The table below covers 10 crystals of space group R-3m. The mean nearest-neighbour distance, Fermi velocity and density of states near the Fermi level in it were calculated with r2SCAN+rVV10, using the unnamed plane-wave code.

```
crystal  mean nearest-neighbour distance (Å)  mean Fermi velocity (×10⁵ m/s)  DOS within 0.2 eV of the Fermi level (states/eV per atom)
Ba2N                                  2.7387                           3.071                                                       0.54
Pd                                    2.7380                           2.412                                                       2.15
IrMo                                  2.7355                           6.671                                                       0.75
CuMo                                  2.6460                           6.100                                                       0.68
NiMo                                  2.6436                           4.418                                                       1.15
Cu                                    2.5107                          10.565                                                       0.29
Hf2GaC                                2.4230                           6.721                                                       0.25
Ti2CN                                 2.1329                           6.277                                                       0.32
PdIrO2                                2.0143                           4.360                                                       0.21
NiAgO2                                1.9757                           2.591                                                       0.41
```

Among these crystals, Ba2N has the largest mean nearest-neighbour distance, 2.7387 Å, while NiAgO2 has the smallest, 1.9757 Å. There's a tendency here. Where the density of states near the Fermi level is higher, the mean nearest-neighbour distance is usually larger as well. If you compare NiMo with Ba2N, it goes against the trend. NiMo has the higher density of states near the Fermi level (1.15 states/eV per atom against 0.54 states/eV per atom), and still its mean nearest-neighbour distance (2.6436 Å) is smaller than that of Ba2N (2.7387 Å).